## Crystals of space group P3m1, calculated Fermi velocity and maximum zone-centre phonon frequency without LO shift

The following Fermi velocity and maximum zone-centre phonon frequency without LO shift of 11 crystals of space group P3m1 come from calculations I ran in the unnamed code with PBEsol.

```
crystal	mean Fermi velocity (×10⁵ m/s)	max. phonon at Γ, no LO shift (cm⁻¹)
CaGeCO	1.7	770.7
TiCu	2.0	243.9
HfMoC	2.2	632.2
TiAgIrRu	2.5	243.6
HfCuN2	2.6	650.0
AlWMoC	3.5	672.8
CuAgRhIr	3.9	242.5
Ta2GeSn	4.3	242.7
CuPd2Sb	5.2	228.7
NbMoSi	5.5	417.1
GaAuPdSn	8.9	179.2
```

- I find the largest value of Fermi velocity for GaAuPdSn, 8.9 ×10⁵ m/s, and the smallest for CaGeCO, 1.7 ×10⁵ m/s.
- On the whole, the Fermi velocity falls as the maximum zone-centre phonon frequency without LO shift rises, though not for every pair.
- The tendency does not hold for AlWMoC and TiCu. Although AlWMoC has the higher maximum zone-centre phonon frequency without LO shift, 672.8 cm⁻¹ compared with 243.9 cm⁻¹, its Fermi velocity of 3.5 ×10⁵ m/s is higher than the 2.0 ×10⁵ m/s of TiCu.
- I see the same kind of exception when comparing NbMoSi with CuAgRhIr. The maximum zone-centre phonon frequency without LO shift of NbMoSi is higher, 417.1 cm⁻¹ against 242.5 cm⁻¹, yet the Fermi velocity of NbMoSi is higher, 5.5 ×10⁵ m/s against 3.9 ×10⁵ m/s for CuAgRhIr.
- I find a mean Fermi velocity of 2.5 ×10⁵ m/s for the 3 crystals that contain carbon and of 4.4 ×10⁵ m/s for the remainder.

I cannot tell from these calculations whether every crystal listed can be made, and some are known only on paper.